**Films that contain hafnium and their calculated surface energy and mean nearest-neighbour distance**

For 9 films that contain hafnium, we calculated the surface energy and mean nearest-neighbour distance with PBE, using CP2K 2026.2. The results are collected in the table below.

| crystal | crystal structure | film | surface energy (J/m²) | mean nearest-neighbour distance (Å) |
|---|---|---|---|---|
| HfN(110) | rock salt | 4.8 Å | 2.9 | 2.209 |
| HfNi2Si2(100) | I4/mmm | 3.7 Å | 2.1 | 2.335 |
| HfSiO4(110) | F-43m | 11.7 Å | 1.5 | 1.675 |
| ZrHfN2(110) | P4/mmm | 6.9 Å | 1.5 | 2.216 |
| HfSiO(100) | P4/nmm | 4.9 Å | 1.4 | 2.207 |
| Hf3Sb(0001) | P6_3/mmc | 5.2 Å | 1.2 | 3.004 |
| ZrHfO4(010) | Cmmm | 10.4 Å | 1.1 | 2.034 |
| HfGeO4(001) | I4_1/a | 10.4 Å | 1.0 | 1.851 |
| HfSnSe4(001) | I4_1/a | 6.9 Å | 0.3 | 2.643 |

Sorting the crystals by mean nearest-neighbour distance does not bring any clear order into their surface energies. The mean nearest-neighbour distance hardly distinguishes HfN(110) from HfSiO(100), with 2.209 Å and 2.207 Å. Their surface energies, however, are 2.9 J/m² and 1.4 J/m².